Below are the mean nearest-neighbour distance, band gap, electron affinity and ionisation energy of 15 films with (0001) faces that contain oxygen. They were calculated with VASP, using PBEsol.

```json
[
  {"crystal": "Gd2O3(0001)", "crystal structure": "R-3c", "film": "5.0 Å", "mean nearest-neighbour distance (Å)": 2.130, "band gap (eV)": 1.837, "electron affinity (eV)": 1.3, "ionisation energy (eV)": 3.16},
  {"crystal": "Bi2O3(0001)", "crystal structure": "R-3c", "film": "6.9 Å", "mean nearest-neighbour distance (Å)": 2.170, "band gap (eV)": 2.104, "electron affinity (eV)": 1.9, "ionisation energy (eV)": 4.05},
  {"crystal": "Y2O3(0001)", "crystal structure": "R-3c", "film": "7.5 Å", "mean nearest-neighbour distance (Å)": 2.145, "band gap (eV)": 2.873, "electron affinity (eV)": 1.4, "ionisation energy (eV)": 4.24},
  {"crystal": "La2O3(0001)", "crystal structure": "P-3m1", "film": "12.1 Å", "mean nearest-neighbour distance (Å)": 2.411, "band gap (eV)": 4.005, "electron affinity (eV)": 1.5, "ionisation energy (eV)": 5.55},
  {"crystal": "MgTi2SnO6(0001)", "crystal structure": "–", "film": "9 Å, Sn at the surface", "mean nearest-neighbour distance (Å)": 1.916, "band gap (eV)": 2.841, "electron affinity (eV)": 3.0, "ionisation energy (eV)": 5.84},
  {"crystal": "AlCoO3(0001)", "crystal structure": "R-3", "film": "12.9 Å", "mean nearest-neighbour distance (Å)": 1.830, "band gap (eV)": 0.766, "electron affinity (eV)": 5.1, "ionisation energy (eV)": 5.86},
  {"crystal": "MgTiO3(0001)", "crystal structure": "–", "film": "9 Å, Mg at the surface", "mean nearest-neighbour distance (Å)": 1.888, "band gap (eV)": 3.631, "electron affinity (eV)": 2.4, "ionisation energy (eV)": 6.00},
  {"crystal": "Al3GaO6(0001)", "crystal structure": "–", "film": "9 Å, Ga at the surface", "mean nearest-neighbour distance (Å)": 1.820, "band gap (eV)": 3.939, "electron affinity (eV)": 2.4, "ionisation energy (eV)": 6.37},
  {"crystal": "Lu2O3(0001)", "crystal structure": "P-3m1", "film": "17.2 Å", "mean nearest-neighbour distance (Å)": 2.219, "band gap (eV)": 3.615, "electron affinity (eV)": 2.8, "ionisation energy (eV)": 6.46},
  {"crystal": "Al2O3(0001)", "crystal structure": "R-3c", "film": "10.9 Å", "mean nearest-neighbour distance (Å)": 1.808, "band gap (eV)": 4.848, "electron affinity (eV)": 1.7, "ionisation energy (eV)": 6.57},
  {"crystal": "LiNbO3(0001)", "crystal structure": "R-3", "film": "9.4 Å", "mean nearest-neighbour distance (Å)": 1.915, "band gap (eV)": 4.030, "electron affinity (eV)": 2.8, "ionisation energy (eV)": 6.78},
  {"crystal": "GaIn3O6(0001)", "crystal structure": "–", "film": "10 Å, Ga at the surface", "mean nearest-neighbour distance (Å)": 2.012, "band gap (eV)": 1.727, "electron affinity (eV)": 5.4, "ionisation energy (eV)": 7.10},
  {"crystal": "GeO2(0001)", "crystal structure": "P3_221", "film": "9.5 Å", "mean nearest-neighbour distance (Å)": 1.743, "band gap (eV)": 3.506, "electron affinity (eV)": 4.7, "ionisation energy (eV)": 8.25},
  {"crystal": "SiO2(0001)", "crystal structure": "P3_221", "film": "10.9 Å", "mean nearest-neighbour distance (Å)": 1.599, "band gap (eV)": 3.719, "electron affinity (eV)": 4.7, "ionisation energy (eV)": 8.38},
  {"crystal": "CO2(0001)", "crystal structure": "P3_221", "film": "7.7 Å", "mean nearest-neighbour distance (Å)": 1.334, "band gap (eV)": 5.297, "electron affinity (eV)": 3.9, "ionisation energy (eV)": 9.22}
]
```

A higher ionisation energy generally went together with a larger electron affinity. Al2O3(0001) and MgTi2SnO6(0001) did not follow this tendency. Al2O3(0001) had the higher ionisation energy of the two (6.57 eV against 5.84 eV), but its electron affinity of 1.7 eV was smaller than the 3.0 eV of MgTi2SnO6(0001). The ionisation energy of MgTi2SnO6(0001) (5.84 eV) was close to that of AlCoO3(0001) (5.86 eV). Their electron affinity, however, was clearly different, at 3.0 eV and 5.1 eV.